The band gap, mean nearest-neighbour distance and density of crystals of space group P4/mmm that contain oxygen from calculation

The table lists the calculated band gap, mean nearest-neighbour distance and density of 10 crystals of space group P4/mmm that contain oxygen, obtained with optB88-vdW in SIESTA. The mean atomic mass follows from the formula and is not a calculated result.

```
crystal     band gap (eV)  mean nearest-neighbour distance (Å)  mean atomic mass (u)  density (g/cm³)
BaSrHf2O6           3.602                                 2.25                 67.79              7.8
SrHf2PbO6           3.103                                 2.24                 74.78              8.7
SrZr2PbO6           2.975                                 2.26                 57.33              6.5
Mg3ZnO4             2.685                                 2.12                 25.29              4.3
Ti2SnPb3O9          1.851                                 2.15                 65.34              8.3
Na2TaNbO6           1.551                                 2.15                 41.58              5.5
K2TaNbO6            1.455                                 2.17                 44.80              5.8
Rb2TaNbO6           1.387                                 2.19                 54.08              6.7
SrSn2PbO6           0.461                                 2.24                 62.82              7.3
OsTcO6              0.000                                 1.88                 47.90              6.0
```

In the table, the highest density belongs to SrHf2PbO6 (8.7 g/cm³) and the lowest density to Mg3ZnO4 (4.3 g/cm³). In general, the density is higher for crystals whose mean atomic mass is higher.

One exception is BaSrHf2O6, whose mean atomic mass (67.79 u) is higher than that of Ti2SnPb3O9 (65.34 u) while its density (7.8 g/cm³) is lower than that of Ti2SnPb3O9 (8.3 g/cm³). The lower density of BaSrHf2O6 relative to Ti2SnPb3O9, despite heavier atoms, follows from its larger volume per atom: 14.4 Å³ for BaSrHf2O6 and 13.1 Å³ for Ti2SnPb3O9. For the 4 crystals that contain lead, the mean density is 7.7 g/cm³, compared with 6.0 g/cm³ for the rest. Not all of these crystals are necessarily accessible in practice. Some exist only on paper, and the calculations do not settle this.